The table lists 6 crystals that contain tin. For each one it gives the density of states near the Fermi level, formation energy and mean nearest-neighbour distance. All values were calculated with r2SCAN in VASP.

```
crystal,structure,DOS within 0.2 eV of the Fermi level (states/eV per atom),formation energy (eV/atom),mean nearest-neighbour distance (Å)
Si3Sn2C3,Cm,0.100,0.4877,1.912
SiGe4Sn2Pb,Pm,0.057,0.1511,2.551
Ge4SnC,I-4m2,0.162,0.5080,2.324
V4GeSn3,Cm,0.818,0.3204,2.564
ZrHfSnSe6,P3m1,0.344,-0.8479,2.766
Cu3Ag3Sn2,Pmm2,0.260,0.1009,2.761
```

The density of states near the Fermi level is highest for V4GeSn3 (0.818 states/eV per atom) and lowest for SiGe4Sn2Pb (0.057 states/eV per atom). Compare the density of states near the Fermi level and mean nearest-neighbour distance columns. Mostly, where the density of states near the Fermi level is higher, the mean nearest-neighbour distance is larger too. The trend is not strict. For Si3Sn2C3 the density of states near the Fermi level is 0.100 states/eV per atom, for SiGe4Sn2Pb it is 0.057 states/eV per atom. So Si3Sn2C3 has the higher density of states near the Fermi level. But the mean nearest-neighbour distance of Si3Sn2C3 (1.912 Å) is smaller than that of SiGe4Sn2Pb (2.551 Å).